## Band gaps of crystals that contain oxygen

Below, the table shows the band gaps of 14 crystals that contain oxygen, as we calculate them with PBE0@PBE in GPAW. Before these calculations, we relax the crystal structures with LDA. We obtain the mean atomic mass from the formula, not from the calculations.

| crystal | band gap (eV) | mean atomic mass (u) |
|---|---|---|
| Si2CO6 (C2) | 9.223 | 18 |
| MgO (zinc blende) | 6.118 | 20 |
| K2O (antifluorite) | 4.380 | 31 |
| Ca2WMoO8 (I-4) | 6.188 | 41 |
| ZrO2 (P2_1/c) | 6.395 | 41 |
| K2TaNbO6 (P4/mmm) | 4.204 | 45 |
| LiTaO3 (R3c) | 6.425 | 47 |
| Lu2AlGaO6 (P-6m2) | 5.668 | 54 |
| ZrHfO4 (Cmmm) | 6.473 | 56 |
| SrCaHf2O6 (Amm2) | 6.495 | 58 |
| LaTaO4 (P-4m2) | 4.588 | 64 |
| HfO2 (P4_2/nmc) | 7.188 | 70 |
| Lu2GaBiO6 (P-6m2) | 2.842 | 72 |
| BaBiClO2 (Cmcm) | 5.223 | 83 |

In this table, the mean atomic mass and the band gap show no clear relation. The band gap ranges from 2.842 eV for Lu2GaBiO6 up to 9.223 eV for Si2CO6.